For 9 films with (010) faces that contain oxygen, mean nearest-neighbour distance and ionisation energy were calculated with VASP 6.6.1 at the PBEsol level, and the results are collected below.

| crystal | crystal structure | film | mean nearest-neighbour distance (Å) | ionisation energy (eV) |
|---|---|---|---|---|
| TiO2(010) | Pbcn | 5.5 Å | 1.83 | 7.403 |
| Ca2SnO4(010) | Pbam | 14.5 Å | 2.14 | 5.121 |
| Ge2N2O(010) | Cc | 5.4 Å | 1.84 | 6.790 |
| Zn2CdO3(010) | Imm2 | 15.0 Å | 1.98 | 6.120 |
| Nb2O5(010) | Pmmn | 6.4 Å | 1.87 | 5.805 |
| NaSc2AgO4(010) | C2/m | 6.4 Å | 2.03 | 4.789 |
| SnSiO4(010) | P2_12_12 | 4.9 Å | 1.73 | 8.135 |
| ZnCdO2(010) | Pmc2_1 | 6.0 Å | 1.96 | 6.095 |
| HfWN2O2(010) | Pc | 5.0 Å | 1.90 | 7.409 |

Ranked by mean nearest-neighbour distance, Ca2SnO4(010) stands at the top with 2.14 Å and SnSiO4(010) at the bottom with 1.73 Å. In general, the mean nearest-neighbour distance is smaller where the ionisation energy is higher, with some exceptions. The trend does not hold for Zn2CdO3(010) and Nb2O5(010). Although Zn2CdO3(010) has the higher ionisation energy (6.120 eV against 5.805 eV), its mean nearest-neighbour distance is larger: 1.98 Å against 1.87 Å.